Below are the density, volume per atom and formation energy of 19 crystals that contain magnesium, obtained from MACE-MPA-0 calculations in MACE 0.3.16. The mean atomic mass requires no calculation, since the formula alone fixes it. Not all of these crystals need be realizable, since calculations of this kind do not address synthesis, and some exist only on paper.

\begin{tabular}{lrrrrr}
\hline
crystal & structure & mean atomic mass (u) & density (g/cm³) & volume per atom (Å³) & formation energy (eV/atom) \\
\hline
MgZrTa2O8 & P2 & 50.45 & 6.95 & 12.048 & -3.1625 \\
MgZn3O4 & Pmmm & 35.56 & 5.87 & 10.062 & -1.7853 \\
MgAlGa3CdO8 & R3m & 35.78 & 5.36 & 11.082 & -2.2255 \\
MgCdSiGeO6 & R3 & 33.34 & 5.34 & 10.361 & -2.1902 \\
SrMgCuSb2 & P3m1 & 83.80 & 4.92 & 28.296 & -0.4722 \\
MgSnO2 & P-4m2 & 43.75 & 4.67 & 15.567 & -1.8045 \\
Mg3HgTe4 & R3m & 97.99 & 4.62 & 35.183 & -0.7178 \\
MgZn3Se4 & Cm & 67.04 & 4.52 & 24.636 & -0.8477 \\
Li2Mg3Au & P-3m1 & 47.29 & 4.32 & 18.182 & -0.3175 \\
BaMgSO & R3m & 52.42 & 4.28 & 20.338 & -1.9155 \\
MgScGaO4 & Imma & 29.00 & 4.18 & 11.528 & -2.8288 \\
MgZn2S3 & P-3m1 & 41.87 & 4.12 & 16.896 & -0.8022 \\
MgCdSeS & R3m & 61.94 & 3.86 & 26.636 & -0.9780 \\
Mg5Pb & R32 & 54.79 & 3.79 & 23.979 & -0.0140 \\
MgSnCS & R3m & 46.77 & 3.73 & 20.847 & 0.2418 \\
MgSnP2 & I-42d & 51.24 & 3.38 & 25.161 & -0.3288 \\
Mg6ZnCdS8 & P-1 & 36.26 & 3.34 & 18.049 & -1.1834 \\
MgAlGaS4 & R3m & 35.61 & 2.83 & 20.888 & -0.9313 \\
MgAlPO5 & P2\_1/c & 20.28 & 2.62 & 12.848 & -2.8925 \\
\hline
\end{tabular}

No crystal in the table exceeds MgSnCS in formation energy, at 0.2418 eV/atom, and none falls below MgZrTa2O8, at -3.1625 eV/atom. Crystals with a higher formation energy tend to have a larger volume per atom as well. Li2Mg3Au is an exception: its formation energy is higher than that of MgCdSeS (-0.3175 eV/atom against -0.9780 eV/atom), yet its volume per atom is smaller (18.182 Å³ against 26.636 Å³). Crystals that contain oxygen, 8 in number, average -2.3506 eV/atom in formation energy, while the remainder average -0.5774 eV/atom.